Effective electron mass and band gap across crystals of space group R-3m

Here are 8 crystals of space group R-3m with their effective electron mass and band gap. The values come from revPBE calculations run in Elk. Structural relaxation was done separately, with PBEsol, before any of these values were calculated. Mean atomic mass is just worked out from the formula, so it isn't a computed result like the other columns.

```json
[
  {"crystal": "SrMgS2", "electron mass (mₑ)": 0.44, "band gap (eV)": 2.7, "mean atomic mass (u)": 44},
  {"crystal": "BaMgS2", "electron mass (mₑ)": 0.46, "band gap (eV)": 2.1, "mean atomic mass (u)": 56},
  {"crystal": "AlCuO2", "electron mass (mₑ)": 0.69, "band gap (eV)": 2.0, "mean atomic mass (u)": 31},
  {"crystal": "KBiS2", "electron mass (mₑ)": 0.26, "band gap (eV)": 1.6, "mean atomic mass (u)": 78},
  {"crystal": "RbBiS2", "electron mass (mₑ)": 0.25, "band gap (eV)": 1.5, "mean atomic mass (u)": 90},
  {"crystal": "TiCdN2", "electron mass (mₑ)": 1.19, "band gap (eV)": 0.8, "mean atomic mass (u)": 47},
  {"crystal": "InCuO2", "electron mass (mₑ)": 0.50, "band gap (eV)": 0.4, "mean atomic mass (u)": 53},
  {"crystal": "TlBiS2", "electron mass (mₑ)": 0.15, "band gap (eV)": 0.3, "mean atomic mass (u)": 119}
]
```

- As a rule, a larger effective electron mass goes along with a lower mean atomic mass in this table, though it doesn't hold for every pair.
- It doesn't hold for InCuO2 and SrMgS2. With 0.50 mₑ against 0.44 mₑ, InCuO2 has the larger effective electron mass of the two, yet its mean atomic mass (53 u) is higher than that of SrMgS2 (44 u).
- For the 5 crystals that contain sulfur, the mean effective electron mass is 0.31 mₑ. For all the others it is 0.79 mₑ.